For 9 crystals that contain iron we give the maximum atomic spin moment, density of states near the Fermi level and formation energy. All values were computed with LDA using VASP.

| crystal | max. spin moment of an atom (μB) | DOS within 0.2 eV of the Fermi level (states/eV per atom) | formation energy (eV/atom) |
|---|---|---|---|
| SrFe2PbO6 (P4/mmm) | 2.553 | 0.330 | -1.93 |
| Fe3CoNiPd (P4mm) | 2.695 | 1.101 | 0.12 |
| FeHS2 (Pnnm) | 0.435 | 0.620 | -0.56 |
| Fe3Pd (R-3m) | 2.561 | 0.972 | 0.17 |
| MnFeCo6 (P4/mmm) | 1.968 | 1.551 | 0.00 |
| Fe4As (Pm-3m) | 3.163 | 1.334 | 1.07 |
| AlFe2Mo (Heusler) | 0.386 | 0.944 | -0.30 |
| FeNi3 (Pmmm) | 2.468 | 1.094 | -0.03 |
| HfTa2Fe (P4/mmm) | 0.545 | 0.881 | -0.07 |

- MnFeCo6 has the highest density of states near the Fermi level in the table (1.551 states/eV per atom) and SrFe2PbO6 the lowest (0.330 states/eV per atom).
- Where the formation energy is higher, the density of states near the Fermi level is mostly higher too.
- Compare Fe3Pd with MnFeCo6: the formation energy is 0.17 eV/atom and 0.00 eV/atom respectively, so Fe3Pd has the higher formation energy, yet its density of states near the Fermi level is lower (0.972 states/eV per atom against 1.551 states/eV per atom).